This table collects calculated maximum atomic spin moment and band gap for 8 crystals of three elements, obtained with HSE06 as implemented in the unnamed plane-wave code. All calculations use structures relaxed beforehand with r2SCAN. From the formula alone follows the mean atomic mass, so this column is not a calculated result.

```
crystal             mean atomic mass (u)  max. spin moment of an atom (μB)  band gap (eV)
Cr2FeTe4 (spinel)                  95.75                               3.4           0.00
Ba3IrO6 (C2/m)                     70.02                               1.5           1.67
TiAlCu (Imma)                      46.13                               1.2           0.00
Ga2Co3Sn2 (Immm)                   79.09                               1.1           0.00
Al3Co8Si5 (P1)                     43.30                               0.9           0.00
TiVO4 (P2_12_12_1)                 27.13                               0.8           2.23
Nb2Cu3O8 (P-1)                     38.80                               0.8           2.86
TiTaO4 (I4_1md)                    48.80                               0.7           1.73
```

On the whole, the maximum atomic spin moment runs against the band gap, with a larger band gap usually accompanied by a smaller maximum atomic spin moment. One case against the tendency: Ba3IrO6, with a larger band gap than Al3Co8Si5 (1.67 eV against 0.00 eV), has a maximum atomic spin moment of 1.5 μB, which is larger than the 0.9 μB of Al3Co8Si5. At 3.4 μB, the maximum atomic spin moment of Cr2FeTe4 is the largest in the table, while TiTaO4 has the smallest, 0.7 μB.